This table gives calculated values of mean nearest-neighbour distance, density and band gap for 11 crystals that contain zinc. The calculations were done with PBEsol in VASP. Unlike the other columns, the mean atomic mass is simply worked out from the formula of each crystal.

| crystal | structure | mean nearest-neighbour distance (Å) | mean atomic mass (u) | density (g/cm³) | band gap (eV) |
|---|---|---|---|---|---|
| ZnSnN2 | P-6m2 | 2.096 | 53.03 | 6.877 | 0.0 |
| TiZn3 | Cu3Au type | 2.727 | 61.00 | 7.065 | 0.0 |
| LaVZn2 | P4/mmm | 2.732 | 80.15 | 7.098 | 0.0 |
| ZnHg3Se4 | P-43m | 2.535 | 122.88 | 7.498 | 0.0 |
| Zn6TeSeS4 | P3m1 | 2.351 | 60.59 | 4.767 | 0.2 |
| Zn5SnS6 | P3m1 | 2.349 | 53.16 | 4.228 | 0.3 |
| Mg5Zn2S7 | Immm | 2.552 | 34.05 | 3.340 | 0.9 |
| K4ZnAsP | R3m | 2.846 | 46.81 | 2.256 | 0.9 |
| LaZnPO | R-3m | 2.402 | 62.82 | 5.817 | 1.2 |
| Mg5ZnTeSe3S2 | Pm | 2.479 | 51.29 | 3.369 | 1.4 |
| ZnCl2 | Pna2_1 | 2.264 | 45.43 | 2.975 | 4.0 |

The density and the band gap tend to move in opposite directions in this table, although not without exception. Compared with K4ZnAsP, Mg5ZnTeSe3S2 has the higher density (3.369 g/cm³ against 2.256 g/cm³), yet its band gap of 1.4 eV is larger than the 0.9 eV of K4ZnAsP. Comparing LaZnPO with Zn5SnS6 gives another counter-example. Of the two, LaZnPO has the higher density, 5.817 g/cm³ rather than 4.228 g/cm³, and yet the band gap of LaZnPO, 1.2 eV, is larger than the 0.3 eV found for Zn5SnS6.